Here are the band gap, electron affinity and layer spacing for 10 sheets that contain platinum. All values were calculated with PBE+D3(BJ), using GPAW 26.7.0.

| crystal | form | band gap (eV) | electron affinity (eV) | layer spacing (Å) |
|---|---|---|---|---|
| VPt2Se6 | 2 layers | 0.170 | 4.8 | 5.39 |
| PtTe2 | turned 180°, Te over Te | 0.315 | 4.2 | 6.71 |
| HfPt2S6 | 2 layers | 1.216 | 4.8 | 5.78 |
| Pt2SnS6 | 2 layers | 1.455 | 4.7 | 5.46 |
| Zr2PtSnS8 | 2 layers | 1.125 | 5.3 | 5.63 |
| Pt3SnS8 | 2 layers | 0.881 | 4.9 | 5.04 |
| PtSe2 | parallel, Se over Pt | 0.645 | 4.5 | 5.58 |
| PtS2 | 4 layers | 0.376 | 4.9 | 4.72 |
| PtO2 | 2 layers | 1.520 | 5.4 | 4.22 |
| PdPtS4 | 2 layers | 0.181 | 5.3 | 4.70 |

The electron affinity ranges from 4.2 eV for PtTe2 to 5.4 eV for PtO2. As a rule, a larger layer spacing goes with a smaller electron affinity in this table, with some exceptions. This does not hold for Zr2PtSnS8 and VPt2Se6. Although Zr2PtSnS8 has a larger layer spacing, 5.63 Å against 5.39 Å, its electron affinity of 5.3 eV is larger than the 4.8 eV of VPt2Se6. A further case is HfPt2S6 compared with PtSe2. Their layer spacing values are 5.78 Å and 5.58 Å, so the larger layer spacing belongs to HfPt2S6, while their electron affinity values are 4.8 eV and 4.5 eV, which means the electron affinity of HfPt2S6 is larger.